# Elastic constant C44, Fermi velocity, Young's modulus and Poisson's ratio for a set of crystals of space group F-43m

All entries are calculated values: the elastic constant C44, Fermi velocity, Young's modulus and Poisson's ratio of 7 crystals of space group F-43m, computed with PBEsol using GPAW.

\begin{tabular}{lrrrr}
\hline
crystal & C44 (GPa) & mean Fermi velocity (×10⁵ m/s) & Young's modulus (GPa) & Poisson's ratio \\
\hline
Na2AgSn & 24 & 7.1 & 43.2 & 0.31 \\
Li2AlPt & 65 & 8.6 & 104.9 & 0.31 \\
Li2ZnIr & 71 & 6.1 & 93.8 & 0.34 \\
ZrInFeCo & 99 & 2.2 & 237.2 & 0.28 \\
TiInFeCo & 105 & 2.1 & 247.6 & 0.29 \\
TiAlCuIr & 109 & 2.8 & 158.3 & 0.36 \\
HfInFeCo & 111 & 2.2 & 256.5 & 0.27 \\
\hline
\end{tabular}

- With 256.5 GPa, HfInFeCo has the highest Young's modulus of all entries, whereas the Young's modulus of Na2AgSn, 43.2 GPa, is the lowest.
- A higher Young's modulus is, for most entries, accompanied by a higher elastic constant C44.
- This does not apply to every pair. Li2AlPt has a higher Young's modulus than Li2ZnIr (104.9 GPa and 93.8 GPa) and nevertheless a lower elastic constant C44 (65 GPa and 71 GPa).
- Separating the 3 crystals that contain indium from the others gives mean Young's moduli of 247.1 GPa and 100.1 GPa, respectively.

Calculations such as these cannot establish that every crystal listed can be made. Some of them exist only on paper.